Calculated change in volume per atom and distance to the site's neighbours for point defects in crystals that contain germanium

This covers 11 point defects in crystals that contain germanium. The change in volume per atom and distance to the site's neighbours in the table were all obtained from PET-OMat-S+D3(BJ) calculations in UPET.

```
crystal    crystal structure                                                             defect  change in volume (%)  mean distance to neighbours (Å)
GeSnS4                  P3m1                                                           6.25% Cl                  0.76                           2.6699
Ru4Si3Ge                  R3                                         Mn-doped, cell of 32 atoms                 -0.56                           2.6681
Si3Ge5Sn2                 C2                                         Sb-doped, cell of 30 atoms                  2.47                           2.6548
Ge                   diamond                                         Li-doped, cell of 32 atoms                  0.00                           2.4133
SiGe                    Pmna                     12.5% P, −3% biaxial strain in the (001) plane                 -0.84                           2.3566
SiGe3N4O2                 P1                                         Se-doped, cell of 30 atoms                  3.73                           2.3514
CaGe2O5                 Pbam                                         In-doped, cell of 32 atoms                  3.72                           2.1238
Si5GeN8                  I-4                                         Sb-doped, cell of 28 atoms                  4.21                           2.0562
GeC                   P6_3mc  B-doped, −2% biaxial strain in the (0001) plane, cell of 32 atoms                 -1.21                           1.7451
In2SiGeO7                 Cm                                          F-doped, cell of 33 atoms                  1.33                           1.6957
SiGeO4                    Cm                                                              25% B                 -5.45                           1.4716
```

Comparing the distance to the site's neighbours with the change in volume per atom across the table, there is no clear pattern. The 4 crystals that contain oxygen have a mean distance to the site's neighbours of 1.9106 Å. The rest come to 2.3663 Å.